### Yttrium-doped crystals: change in volume per atom, substitution energy and distance to the site's neighbours

Each of the 11 yttrium-doped crystals below appears with its change in volume per atom, substitution energy and distance to the site's neighbours, computed with PET-OMAD-S in UPET 0.3.1.

```
crystal,crystal structure,defect,change in volume (%),substitution energy (eV),mean distance to neighbours (Å)
SnO2,P4_2/mnm,"Y-doped, cell of 24 atoms",3.2,-2.8,2.198
HfSiO4,Cmmm,"Y-doped, cell of 24 atoms",2.9,2.8,2.177
Ga2O3,R-3c,"Y-doped, cell of 40 atoms",2.8,-3.3,2.208
Mg3Zn5O8,P3m1,"Y-doped, cell of 48 atoms",1.9,-0.8,2.150
ZrO2,P4_2/nmc,"Y-doped, cell of 24 atoms",1.4,1.8,2.279
Pt,fcc,"Y-doped, cell of 36 atoms",1.3,-3.6,2.804
W,bcc,"Y-doped, cell of 32 atoms",1.3,2.1,2.805
InCuSe2,I-42d,"Y-doped, cell of 32 atoms",0.9,-2.3,2.710
Cu2ZnSnSe4,I-4,"Y-doped, cell of 32 atoms",0.7,-2.6,2.690
CaSc2O4,Cmcm,"Y-doped, cell of 42 atoms",-0.3,-0.9,2.325
SrPd2As2,I4/mmm,"Y-doped, cell of 25 atoms",-1.4,-0.1,3.295
```

There is a tendency for the change in volume per atom to be smaller where the distance to the site's neighbours is larger. This does not hold for Y-doped W and Y-doped CaSc2O4. The distance to the site's neighbours of Y-doped W is larger (2.805 Å against 2.325 Å), while its change in volume per atom is larger (1.3 % against -0.3 %). Split by whether they contain oxygen, the crystals give mean values of change in volume per atom of 2.0 % for the 6 that do and 0.6 % for those that do not.

Defect energies refer to neutral defects, with atoms exchanged with the pure elements.